### Computed values: band gap and lattice parameter a of crystals of space group Fm-3m that contain oxygen

The table covers 6 crystals of space group Fm-3m that contain oxygen. Its columns give the band gap and lattice parameter a, computed with r2SCAN+rVV10 in the unnamed code. Bear in mind that the mean atomic mass is not a computed value. The formula fixes it.

```
crystal    band gap (eV)  mean atomic mass (u)  a (Å)
ZrNbPb2O6            0.0                    69  8.198
Ba2TaRuO6            0.0                    65  8.082
La2AlFeO6            1.4                    46  7.685
Ba2ZrPbO6            2.9                    67  8.455
Sr2ZrTiO6            2.9                    41  8.028
Ba2YNbO6             3.5                    55  8.434
```

Ba2ZrPbO6 has the largest lattice parameter a in the table, at 8.455 Å. La2AlFeO6 has the smallest lattice parameter a, at 7.685 Å. Crystals with a higher mean atomic mass tend to have a larger lattice parameter a as well. The rule is not strict.

ZrNbPb2O6 is an exception. Its mean atomic mass is higher than that of Ba2ZrPbO6 (69 u against 67 u). Yet its lattice parameter a is smaller: 8.198 Å against 8.455 Å. For the 3 crystals that contain barium, the lattice parameter a averages 8.324 Å. For all the others it averages 7.970 Å.